Here are calculated volume per atom, Fermi velocity and density for 14 crystals that contain aluminium. The calculations were done with PBE in ABINIT.

```
crystal             volume per atom (Å³)  mean Fermi velocity (×10⁵ m/s)  density (g/cm³)
AlNiCu (P3m1)                       12.5                           4.876              6.6
AlCu (CsCl type)                    13.4                           8.909              5.6
AlRh (CsCl type)                    13.5                           5.455              8.0
AlRu2W (P4/mmm)                     14.2                           4.809             12.0
TiTaAlCo (Pmmm)                     14.9                           3.395              8.8
Al2Mo (P6/mmm)                      15.2                           3.892              5.5
Al3W (I4/mmm)                       15.2                           3.758              7.2
LiAl3 (Cu3Au type)                  16.3                          11.548              2.2
AlP (WC type)                       16.9                          11.421              2.9
AlAg (P-3m1)                        17.1                           8.842              6.5
Al2Pt (P4/mmm)                      17.8                           8.171              7.7
Al2Cd (I4/mmm)                      18.9                          13.458              4.9
TaAl2 (fluorite)                    20.5                           3.590              6.4
AlSb (WC type)                      23.0                          12.032              5.4
```

I see a general tendency for a higher density to go with a lower Fermi velocity. One case against the trend: for AlRh the density is 8.0 g/cm³ and the Fermi velocity is 5.455 ×10⁵ m/s, for TaAl2 the density is 6.4 g/cm³ and the Fermi velocity is 3.590 ×10⁵ m/s. The higher density here comes with the higher Fermi velocity. Of all entries, Al2Cd has the highest Fermi velocity, at 13.458 ×10⁵ m/s, and TiTaAlCo has the lowest, at 3.395 ×10⁵ m/s. Al2Mo and AlSb are close in density, at 5.5 g/cm³ and 5.4 g/cm³, yet their Fermi velocities are 3.892 ×10⁵ m/s and 12.032 ×10⁵ m/s.